The following table gives calculated values for the change in volume per atom, distance to the site's neighbours and substitution energy of 7 rhenium-doped crystals. The calculations were carried out in the unnamed code with PBEsol.

| crystal | crystal structure | defect | change in volume (%) | mean distance to neighbours (Å) | substitution energy (eV) |
|---|---|---|---|---|---|
| Ta | bcc | Re-doped, cell of 32 atoms | -0.678 | 2.78 | -0.892 |
| Pd | fcc | Re-doped, cell of 27 atoms | -0.153 | 2.70 | -0.217 |
| CrSi2 | I4/mmm | Re-doped, cell of 27 atoms | 1.446 | 2.54 | 0.230 |
| Mn2Al | I4/mmm | Re-doped, cell of 27 atoms | 1.754 | 2.47 | 0.328 |
| ZrO2 | P4_2/nmc | Re-doped, cell of 48 atoms | -1.144 | 1.99 | 8.267 |
| BiFeO3 | R3c | Re-doped, cell of 40 atoms | 1.134 | 1.96 | 0.743 |
| SrTiO3 | I4/mcm | Re-doped, cell of 40 atoms | 0.605 | 1.95 | 5.409 |

When we compare distance to the site's neighbours and substitution energy, we find that they tend to move in opposite directions: a larger distance to the site's neighbours mostly goes with a lower substitution energy. The tendency does not hold for every pair. Compare Re-doped ZrO2 and Re-doped BiFeO3: Re-doped ZrO2 has the larger distance to the site's neighbours (1.99 Å against 1.96 Å), while its substitution energy is higher (8.267 eV against 0.743 eV). Of the crystals in the table, Re-doped ZrO2 has the highest substitution energy, 8.267 eV, and Re-doped Ta has the lowest, -0.892 eV. Compare Re-doped ZrO2 with Re-doped BiFeO3. With a distance to the site's neighbours of 1.99 Å and 1.96 Å respectively, they are very close in this respect, whereas the substitution energy is 8.267 eV for Re-doped ZrO2 and 0.743 eV for Re-doped BiFeO3.

In what follows, the defects carry no charge. Their energies assume that atoms are exchanged with the pure elements.